Below you'll find 15 silicon-doped crystals with their substitution energy and density of states near the Fermi level. These are calculated values. The method was r2SCAN, run in VASP 6.6.1.

| crystal | crystal structure | defect | substitution energy (eV) | DOS within 0.4 eV of the Fermi level (states/eV per atom) |
|---|---|---|---|---|
| AlPt | P2_13 | Si-doped, cell of 32 atoms | 1.0 | 0.106 |
| AlB3Sb2P2 | Cmm2 | Si-doped, cell of 32 atoms | 0.7 | 0.108 |
| AlP | NiAs type | Si-doped, cell of 48 atoms | 2.1 | 0.180 |
| AlCuPt2 | P4/mmm | Si-doped, cell of 32 atoms | 1.3 | 0.207 |
| TaNbAsP | Imm2 | Si-doped, cell of 36 atoms | 1.0 | 0.225 |
| YC2 | I4/mmm | Si-doped, cell of 24 atoms | 2.0 | 0.256 |
| NbAl10W | P312 | Si-doped, cell of 48 atoms | 0.3 | 0.272 |
| NbAlRu2 | Heusler | Si-doped, cell of 32 atoms | 0.6 | 0.291 |
| Ga3Pt5 | Cmmm | Si-doped, cell of 32 atoms | 0.5 | 0.298 |
| Ti2AlN | P6_3/mmc | Si-doped, cell of 32 atoms | −0.1 | 0.417 |
| YAl2 | cubic Laves | Si-doped, cell of 24 atoms | 0.0 | 0.424 |
| TiAl3 | Cu3Au type | Si-doped, cell of 64 atoms | 0.5 | 0.508 |
| GaMo2C | P6_3/mmc | Si-doped, cell of 32 atoms | 0.0 | 0.535 |
| Rh | fcc | Si-doped, cell of 27 atoms | −1.4 | 1.265 |
| Pd | fcc | Si-doped, cell of 27 atoms | −1.9 | 1.438 |

For density of states near the Fermi level, Si-doped Pd is at the top with 1.438 states/eV per atom. Si-doped AlPt is at the bottom with 0.106 states/eV per atom. Crystals with a higher substitution energy mostly have a lower density of states near the Fermi level. It is a tendency, not a strict rule. Si-doped YC2 is one case that doesn't fit. Its substitution energy of 2.0 eV is higher than the 0.7 eV of Si-doped AlB3Sb2P2. Its density of states near the Fermi level of 0.256 states/eV per atom is higher than the 0.108 states/eV per atom of Si-doped AlB3Sb2P2. A further case is Si-doped AlP next to Si-doped AlPt. The substitution energy is 2.1 eV for Si-doped AlP and 1.0 eV for Si-doped AlPt, which makes it higher for Si-doped AlP. The density of states near the Fermi level of Si-doped AlP, at 0.180 states/eV per atom, is still higher than that of Si-doped AlPt, at 0.106 states/eV per atom. 9 crystals in the table contain aluminium. Their mean density of states near the Fermi level is 0.279 states/eV per atom, against 0.669 states/eV per atom for the others.

The defects carry no charge. Their energies count atoms as exchanged with the pure elements.